# Table of density and mean nearest-neighbour distance for crystals of space group R32

The values below are calculated, not measured. They give the density and mean nearest-neighbour distance of 10 crystals of space group R32, from PET-OMat-S runs in UPET 0.3.1. The mean atomic mass is not a calculated result. It follows from the formula.

| crystal | density (g/cm³) | mean atomic mass (u) | mean nearest-neighbour distance (Å) |
|---|---|---|---|
| LiVC2O6 | 2.88 | 17.79 | 1.47 |
| VFeO3 | 4.83 | 30.96 | 2.01 |
| MgSnO3 | 5.42 | 38.20 | 2.07 |
| SrTiIn2O6 | 5.52 | 46.11 | 2.02 |
| Mg3V2As3 | 4.67 | 49.95 | 2.65 |
| ZnCd5O6 | 6.49 | 60.29 | 2.16 |
| SrTiBi2O6 | 6.41 | 64.94 | 2.08 |
| Ag5Bi | 10.34 | 124.72 | 2.98 |
| Ta5Mo3 | 14.05 | 149.07 | 2.67 |
| AlAu5 | 16.04 | 168.64 | 2.90 |

The table shows a trend. When the density is higher, the mean atomic mass is mostly higher too. Among the departures from this tendency is MgSnO3. Its density of 5.42 g/cm³ exceeds the 4.67 g/cm³ of Mg3V2As3, whereas its mean atomic mass (38.20 u) is lower than the 49.95 u found for Mg3V2As3. Mg3V2As3 is less dense than MgSnO3 because its atoms take up more room. The volume per atom is 17.77 Å³ for Mg3V2As3 and 11.70 Å³ for MgSnO3. This is enough to outweigh the heavier atoms of Mg3V2As3, since density is mass per atom over volume per atom. Of all crystals here, AlAu5 has the highest density. Its value is 16.04 g/cm³. The lowest density belongs to LiVC2O6, with 2.88 g/cm³. The density averages 5.26 g/cm³ over the 6 crystals that contain oxygen. Over the other crystals it averages 11.28 g/cm³.